### Films with (001) faces that contain nitrogen: surface energy, density of states near the Fermi level and work function

Here are surface energy, density of states near the Fermi level and work function of 13 films with (001) faces that contain nitrogen. Every number comes from an r2SCAN calculation in the unnamed plane-wave code.

| crystal | crystal structure | film | surface energy (J/m²) | DOS within 0.2 eV of the Fermi level (states/eV per atom) | work function (eV) |
|---|---|---|---|---|---|
| ZrN(001) | rock salt | 13.7 Å | 1.550 | 0.30 | 2.1 |
| Ta4N5(001) | I4/m | 6.4 Å | 1.613 | 0.30 | 2.7 |
| HfTi4N4(001) | I4/m | 6.3 Å | 1.584 | 0.36 | 2.6 |
| HfN(001) | rock salt | 4.5 Å | 1.676 | 0.42 | 2.7 |
| ThN(001) | rock salt | 7.7 Å | 1.304 | 0.35 | 2.2 |
| Ti6CN5(001) | Cmmm | 19.2 Å | 1.373 | 0.37 | 2.8 |
| LaNiBN(001) | P4/nmm | 22.1 Å | 0.946 | 0.49 | 2.1 |
| ZrTi4N5(001) | I4/m | 8.6 Å | 1.461 | 0.45 | 2.5 |
| Ti2CrN3(001) | Immm | 8.8 Å | 2.810 | 0.33 | 3.2 |
| HfVN2(001) | Pmmn | 5.1 Å | 2.543 | 0.73 | 3.8 |
| TiN(001) | rock salt | 8.4 Å | 1.548 | 0.50 | 2.7 |
| Ti2N(001) | rutile | 4.6 Å | 2.830 | 0.97 | 3.4 |
| Hf3CN2(001) | Immm | 9.6 Å | 2.747 | 0.41 | 2.8 |

There is a positive tendency between work function and surface energy. Where the work function is larger, the surface energy is mostly higher too. The tendency breaks for Ti6CN5(001) and HfTi4N4(001). Although the work function of Ti6CN5(001) (2.8 eV) is larger than that of HfTi4N4(001) (2.6 eV), the surface energy of Ti6CN5(001) (1.373 J/m²) is lower than that of HfTi4N4(001) (1.584 J/m²).